# Density of states near the Fermi level, degree of spin polarisation near the Fermi level and net spin moment per atom of crystals of space group I-4m2

Computed with r2SCAN (unnamed code): density of states near the Fermi level, degree of spin polarisation near the Fermi level and net spin moment per atom for 9 crystals of space group I-4m2. The crystal structures used here were relaxed with PBEsol first.

```
crystal    DOS within 0.2 eV of the Fermi level (states/eV per atom)  degree of spin polarisation (%)  net moment per atom (μB)
HfCoNiSi2                                                       0.40                                4                     0.223
ErNbO4                                                          0.92                              100                     0.500
ZrTiCoSi2                                                       0.57                               54                     0.320
FeCoB2                                                          0.31                               43                     0.450
AlCoNiCu                                                        0.79                               57                     0.453
AlCoCuIr                                                        0.60                               38                     0.546
TiNbO4                                                          0.43                               76                     0.123
Li2FeCoO4                                                       0.24                               64                     0.604
VSbO4                                                           0.18                               85                     0.331
```

There is no clear relation between the net spin moment per atom and the degree of spin polarisation near the Fermi level in this table. The 6 crystals that contain cobalt have a mean degree of spin polarisation near the Fermi level of 43 %, the others 87 %. The highest degree of spin polarisation near the Fermi level belongs to ErNbO4 (100 %) and the lowest to HfCoNiSi2 (4 %).